We compute the band gaps of 11 crystals of space group Imm2 with G0W0@PBEsol, using VASP, and collect the results in the table below. The geometries stem from an earlier relaxation at the PBEsol level. The mean atomic mass column reflects the composition only and is not a result of the calculations.

```
crystal,mean atomic mass (u),band gap (eV)
Si4GeSn,50.61,0.731
ZnCdHgTe3,126.86,0.851
AlIn2SbP2,73.39,0.873
SiGe2,57.78,0.917
GaIn2AsP2,72.71,1.162
Al3SbAs2,58.76,1.630
Ga3As2P,65.00,1.750
Al2InAsP2,50.94,1.803
Al2InP3,43.62,2.198
HfTiSi2O8,34.21,3.951
GaB2N3,22.23,4.169
```

Of all entries, GaB2N3 shows the largest band gap, at 4.169 eV, while Si4GeSn shows the smallest band gap, at 0.731 eV. A larger band gap mostly goes with a lower mean atomic mass in this set. GaIn2AsP2 and Si4GeSn illustrate a departure: the band gap is 1.162 eV for GaIn2AsP2 and 0.731 eV for Si4GeSn, but the mean atomic mass of GaIn2AsP2 (72.71 u) is higher than that of Si4GeSn (50.61 u).

Such calculations cannot tell whether each crystal is accessible in practice. Some of the structures exist only on paper.